## Calculated minimum direct gaps of crystals of space group Cm

The table lists the minimum direct gaps of 11 crystals of space group Cm, calculated with LDA in GPAW. All structures had been relaxed with PBE prior to the calculations reported here. The mean atomic mass is determined by the formula and is independent of the calculations.

| crystal | mean atomic mass (u) | minimum direct gap (eV) |
|---|---|---|
| GeSnSb4S8 | 66.8 | 0.5 |
| Al3Ga2InN6 | 34.9 | 1.9 |
| Zn2CdSe2S | 72.2 | 0.7 |
| Al3Ga5N8 | 33.9 | 2.7 |
| Al2GaBN4 | 23.8 | 2.9 |
| Ga2Cd3SnO8 | 51.7 | 0.3 |
| ZnCdSeS | 72.2 | 0.7 |
| Al2Ga3SbN6 | 39.1 | 0.6 |
| Al2GaN3 | 27.6 | 3.2 |
| Al5InP6 | 36.3 | 1.7 |
| RbKAu6S4 | 119.6 | 1.2 |

Crystals with a larger minimum direct gap generally have a lower mean atomic mass. Take RbKAu6S4 and Ga2Cd3SnO8. The minimum direct gap of RbKAu6S4 is larger, 1.2 eV against 0.3 eV, but its mean atomic mass, 119.6 u, is higher than that of Ga2Cd3SnO8, 51.7 u. Of the entries, 6 contain aluminium. Their minimum direct gap averages 2.2 eV, against 0.7 eV for the others.